**Density and band gap of crystals of space group I-4m2**

Listed here are 8 crystals of space group I-4m2 together with their density and band gap. The calculations used rSCAN as implemented in VASP. Mean atomic masses come straight from the formulas, not from the calculations.

```
crystal    density (g/cm³)  mean atomic mass (u)  band gap (eV)
PdPtSi               11.85                   110            0.0
AlIn2Sb3              5.18                   104            0.6
GeBiSbSe4             6.36                   103            0.0
GeSb2Se4              5.74                    90            0.0
AlGa2Sb3              5.05                    89            0.7
AlGa2As3              4.74                    65            1.3
AlGa2P3               3.54                    43            1.9
AlGa2N3               5.22                    35            2.9
```

The mean band gap is 1.7 eV among the 4 crystals that contain gallium and 0.1 eV among the others. Crystals with a higher mean atomic mass mostly have a smaller band gap. The trend does not hold for AlIn2Sb3 and GeSb2Se4. Although the mean atomic mass of AlIn2Sb3 is higher (104 u versus 90 u), its band gap is larger (0.6 eV versus 0.0 eV).